For 11 crystals of space group Cm, the band gap, formation energy and mean nearest-neighbour distance were obtained from LDA calculations carried out with VASP, and the results are collected in the following table.

| crystal | band gap (eV) | formation energy (eV/atom) | mean nearest-neighbour distance (Å) |
|---|---|---|---|
| MoSiGe | 0.0 | -0.39 | 2.589 |
| ScIn3N4 | 0.8 | -0.63 | 2.109 |
| La3LuO6 | 3.8 | -3.79 | 2.279 |
| Be2TeSe | 1.9 | -0.56 | 2.258 |
| Al2Ga3As3P2 | 1.3 | -0.41 | 2.372 |
| Mg5CdO6 | 2.0 | -2.65 | 1.965 |
| ZnCd3TeSe2S | 0.5 | -0.53 | 2.467 |
| ScAlN2 | 1.2 | -1.83 | 1.980 |
| ZrHf2TiN4 | 0.0 | -2.18 | 2.182 |
| GePbSe3 | 0.0 | -0.17 | 2.549 |
| PdPTe | 0.0 | -0.21 | 2.461 |

At the upper end of the range of mean nearest-neighbour distances stands MoSiGe with 2.589 Å, and at the lower end Mg5CdO6 with 1.965 Å. As a rule, those crystals whose mean nearest-neighbour distance is larger also have a formation energy that is higher. Not every pair follows the trend. La3LuO6, whose mean nearest-neighbour distance is larger than that of ScIn3N4 (2.279 Å versus 2.109 Å), has a formation energy of -3.79 eV/atom, which is lower than the -0.63 eV/atom found for ScIn3N4. For La3LuO6 the mean nearest-neighbour distance is 2.279 Å and for Be2TeSe it is 2.258 Å, nearly the same value, but the formation energy is -3.79 eV/atom for the former and -0.56 eV/atom for the latter.

The band gaps from LDA generally fall short of those found by measurement.